Density of states near the Fermi level, maximum atomic spin moment and work function across films that contain germanium

The following table gives density of states near the Fermi level, maximum atomic spin moment and work function for 10 films that contain germanium. The values were obtained from PBE calculations performed with GPAW. Prior to these calculations, all structures were relaxed using PBEsol.

| crystal | crystal structure | film | DOS within 0.2 eV of the Fermi level (states/eV per atom) | max. spin moment of an atom (μB) | work function (eV) |
|---|---|---|---|---|---|
| FeCo2Ge(110) | Heusler | 8.0 Å | 0.6 | 2.88 | 4.74 |
| Mn2SiGe(100) | P2_1 | 4.6 Å | 0.7 | 2.77 | 4.36 |
| CoPtGe2(010) | – | 7 Å, Co at the surface | 0.7 | 0.31 | 4.42 |
| V2W5Si5Ge3(100) | – | 8 Å, V at the surface | 0.7 | 0.99 | 4.46 |
| Fe3Ge(0001) | P6_3/mmc | 8.3 Å | 0.7 | 2.23 | 4.41 |
| VGeSn(010) | Fdd2 | 4.5 Å | 0.8 | 0.00 | 4.32 |
| MnAlGe(100) | P4/nmm | 3.8 Å | 0.8 | 2.87 | 4.43 |
| FeGe(001) | P2_13 | 9.2 Å | 1.0 | 1.91 | 4.38 |
| Mn2RuGe(100) | Ama2 | 4.1 Å | 1.0 | 2.79 | 4.58 |
| MnCo2Ge(110) | Heusler | 4.0 Å | 1.0 | 3.26 | 4.49 |

The table shows a tendency for maximum atomic spin moment and work function to increase together: where the maximum atomic spin moment is larger, the work function is mostly larger. The tendency does not hold for Mn2SiGe(100) and CoPtGe2(010). Although Mn2SiGe(100) has a larger maximum atomic spin moment (2.77 μB, against 0.31 μB for CoPtGe2(010)), its work function of 4.36 eV is smaller than the 4.42 eV of CoPtGe2(010). The comparison of Fe3Ge(0001) with V2W5Si5Ge3(100) yields a further exception. Of the two, Fe3Ge(0001) has the larger maximum atomic spin moment, 2.23 μB as opposed to 0.99 μB. Its work function, however, is smaller: 4.41 eV for Fe3Ge(0001) against 4.46 eV for V2W5Si5Ge3(100). Among the crystals listed, MnCo2Ge(110) has the largest maximum atomic spin moment (3.26 μB) and VGeSn(010) the smallest (0.00 μB). The 4 crystals that contain manganese have a mean maximum atomic spin moment of 2.92 μB, compared with 1.39 μB for the rest.